Listed below are the electron affinity, band gap and ionisation energy of 12 films with (010) faces, as obtained from calculations at the HSE03 level with VASP. The geometries were taken from an earlier relaxation with PBEsol.

| crystal | crystal structure | film | electron affinity (eV) | band gap (eV) | ionisation energy (eV) |
|---|---|---|---|---|---|
| Na2SO4(010) | Fddd | 4.9 Å | 1.691 | 5.833 | 7.524 |
| HfTiO4(010) | P2_1/m | 7.7 Å | 3.125 | 5.227 | 8.352 |
| AlH3(010) | Pnnm | 3.7 Å | 2.664 | 4.123 | 6.787 |
| GeSnO4(010) | P2_1/c | 9.3 Å | 6.075 | 3.117 | 9.192 |
| Ta2O5(010) | – | 13 Å, O at the surface | 4.490 | 2.003 | 6.494 |
| In3SbAsP(010) | Imm2 | 4.4 Å | 3.534 | 1.523 | 5.058 |
| SnS(010) | Pnma | 8.0 Å | 3.920 | 1.487 | 5.407 |
| Al4Sb3As(010) | Cm | 10.7 Å | 4.330 | 0.929 | 5.259 |
| GeSnTe2(010) | Cm | 4.3 Å | 3.795 | 0.761 | 4.556 |
| Al5As3P2(010) | Cm | 5.9 Å | 5.043 | 0.750 | 5.793 |
| Ge2SnTe3(010) | Cm | 6.4 Å | 4.062 | 0.731 | 4.793 |
| In3Sb2P(010) | Imm2 | 6.7 Å | 4.360 | 0.691 | 5.051 |

For most pairs of crystals in the table, the one with the larger band gap also has the higher ionisation energy. An exception is In3SbAsP(010). Its band gap (1.523 eV) is larger than that of Al5As3P2(010) (0.750 eV), yet its ionisation energy, 5.058 eV, is lower than the 5.793 eV of Al5As3P2(010). The comparison of Na2SO4(010) with GeSnO4(010) gives a further exception. With 5.833 eV, the band gap of Na2SO4(010) is larger than the 3.117 eV of GeSnO4(010), whereas the ionisation energy of Na2SO4(010), at 7.524 eV, is lower than that of GeSnO4(010), at 9.192 eV. The 4 crystals that contain oxygen have a mean band gap of 4.045 eV, compared with 1.374 eV for the remaining ones. Of all entries, Na2SO4(010) has the largest band gap and In3Sb2P(010) the smallest band gap, at 5.833 eV and 0.691 eV respectively.